Here are 9 crystals of space group P4/mmm with their birefringence, lattice parameter a, density and formation energy. Every value comes from a PBE calculation run in Quantum ESPRESSO 7.5. Measured volumes are usually slightly smaller than those from PBE, so the densities from PBE are usually slightly too low.

| crystal | birefringence, extraordinary less ordinary index | a (Å) | density (g/cm³) | formation energy (eV/atom) |
|---|---|---|---|---|
| SrCaF4 | 0.00 | 4.01 | 3.7 | −3.92 |
| CaCdF4 | −0.01 | 3.89 | 4.6 | −3.05 |
| BaCdF4 | 0.00 | 4.12 | 5.3 | −2.96 |
| Li2ClF | −0.03 | 3.38 | 2.1 | −2.26 |
| Cs2IBr | 0.01 | 4.52 | 4.2 | −1.74 |
| Cs2HBr | 0.00 | 4.16 | 4.0 | −0.95 |
| RbKH2 | 0.00 | 4.15 | 2.1 | −0.18 |
| RbNaH2 | −0.02 | 3.95 | 2.1 | −0.08 |
| RbLiH2 | −0.04 | 3.84 | 2.0 | 0.01 |

Of all the crystals here, Cs2IBr has the highest birefringence (0.01) and RbLiH2 the lowest (-0.04). The lattice parameter a generally follows the birefringence. Crystals with a higher birefringence mostly show a larger lattice parameter a, even if not all of them do. Not every crystal fits. CaCdF4 has a birefringence of -0.01 and RbNaH2 one of -0.02, so the birefringence of CaCdF4 is higher. Yet the lattice parameter a of CaCdF4 is smaller: 3.89 Å against 3.95 Å. The series RbLiH2 -0.04, RbNaH2 -0.02, RbKH2 0.00 changes just one element, moving down a group, and the birefringence increases at every step.